# Calculated density, effective hole mass and formation energy of crystals that contain silicon

This table covers 9 crystals that contain silicon. Their density, effective hole mass and formation energy were obtained from calculations with MS2 in VASP 6.6.1.

```json
[
  {"crystal": "SiGeO4 (Cmmm)", "density (g/cm³)": 5.3, "hole mass (mₑ)": 1.287, "formation energy (eV/atom)": -2.283},
  {"crystal": "SiSn3O8 (P3m1)", "density (g/cm³)": 2.8, "hole mass (mₑ)": 3.080, "formation energy (eV/atom)": -1.675},
  {"crystal": "Si3Ge5Sn2 (I-4m2)", "density (g/cm³)": 4.7, "hole mass (mₑ)": 0.119, "formation energy (eV/atom)": 0.091},
  {"crystal": "Si3SnO8 (P3m1)", "density (g/cm³)": 2.4, "hole mass (mₑ)": 2.173, "formation energy (eV/atom)": -2.451},
  {"crystal": "Si5GeSnC5 (R3)", "density (g/cm³)": 4.3, "hole mass (mₑ)": 0.607, "formation energy (eV/atom)": 0.086},
  {"crystal": "Zr3Si5C8 (P-4)", "density (g/cm³)": 4.3, "hole mass (mₑ)": 0.845, "formation energy (eV/atom)": -0.012},
  {"crystal": "Si5SnN8 (Pm)", "density (g/cm³)": 3.9, "hole mass (mₑ)": 1.312, "formation energy (eV/atom)": -0.854},
  {"crystal": "SiGe2SnO8 (C2/m)", "density (g/cm³)": 6.0, "hole mass (mₑ)": 1.397, "formation energy (eV/atom)": -2.042},
  {"crystal": "Si3GeSn2 (Imm2)", "density (g/cm³)": 4.3, "hole mass (mₑ)": 0.153, "formation energy (eV/atom)": 0.168}
]
```

Among the crystals listed, SiSn3O8 has the largest effective hole mass, at 3.080 mₑ, and Si3Ge5Sn2 the smallest effective hole mass, at 0.119 mₑ. On the whole, the effective hole mass falls as the formation energy rises, though the trend admits exceptions. SiSn3O8 has a higher formation energy than SiGeO4 (-1.675 eV/atom against -2.283 eV/atom), yet its effective hole mass is larger, at 3.080 mₑ against 1.287 mₑ.